For 12 point defects in crystals that contain platinum, the distance to the site's neighbours and change in volume per atom have been calculated with SCAN, using VASP. The results are collected in the table below.

\begin{tabular}{lrrrr}
\hline
crystal & crystal structure & defect & mean distance to neighbours (Å) & change in volume (\%) \\
\hline
Co2NiPt & P3m1 & 25\% Fe & 2.589 & -2.5 \\
LuPtBi & half-Heusler & 12.5\% Ni & 2.782 & -1.2 \\
LiPt2Sn & P6\_3/mmc & Ni-doped, cell of 32 atoms & 2.995 & -0.7 \\
PdPtS2 & Pmmm & 16.7\% P & 2.280 & 0.1 \\
Cs4PdPtC4 & P-3m1 & Ag-doped, cell of 40 atoms & 2.006 & 0.7 \\
Ti3Pt & Pm-3n & Hf-doped, cell of 32 atoms & 2.933 & 1.0 \\
BaPt5 & P6/mmm & 10\% Ag & 2.717 & 1.2 \\
HgPt2Se3 & P-3m1 & 25\% Au & 2.619 & 1.3 \\
Co3Ni4Pt & P4/mmm & 25\% Cu & 2.571 & 1.4 \\
HfPtSi & Pnma & In-doped, cell of 24 atoms & 2.754 & 2.7 \\
Al4Ni3Pt & P4/mmm & 16.7\% Ag & 2.567 & 4.3 \\
PdPt & P4/mmm & 25\% Pb, −0.5\% biaxial strain in the (001) plane & 2.793 & 4.8 \\
\hline
\end{tabular}

A comparison of change in volume per atom and distance to the site's neighbours across the table reveals no clear trend. The largest distance to the site's neighbours in the table belongs to Ni-doped LiPt2Sn (2.995 Å), the smallest to Ag-doped Cs4PdPtC4 (2.006 Å). Averaged over the 3 crystals that contain palladium, the distance to the site's neighbours is 2.360 Å. For the remaining crystals the mean is 2.725 Å.